Listed here are the band gap, effective hole mass, effective electron mass and energy above the bulk of 7 sheets that contain sulfur, each value calculated with rev-vdW-DF2 in VASP 6.6.1.

| crystal | form | band gap (eV) | hole mass (mₑ) | electron mass (mₑ) | energy above the bulk (J/m²) |
|---|---|---|---|---|---|
| GaInS2 | 2 layers | 1.339 | 3.623 | 0.2 | 0.274 |
| GaInS3 | 2 layers | 1.756 | 1.573 | 0.2 | 0.274 |
| MoS2 | 5 layers | 0.982 | 0.804 | 0.7 | 0.385 |
| Ge2Sn2TeS3 | single layer | 0.377 | 0.796 | 0.2 | 0.512 |
| WS2 | 5 layers | 1.075 | 0.693 | 0.6 | 0.389 |
| Mo4Se7S | single layer | 1.509 | 0.658 | 0.6 | 0.362 |
| WMoTe2S2 | single layer | 1.329 | 0.579 | 0.5 | 0.325 |

Of the crystals listed, GaInS3 has the largest band gap (1.756 eV) and Ge2Sn2TeS3 the smallest band gap (0.377 eV). In most pairs of crystals, the one with the higher energy above the bulk has the smaller band gap. I note WS2 and MoS2 as one departure from the rule. The energy above the bulk of WS2 (0.389 J/m²) is higher than that of MoS2 (0.385 J/m²), and still its band gap, 1.075 eV, is larger than 0.982 eV.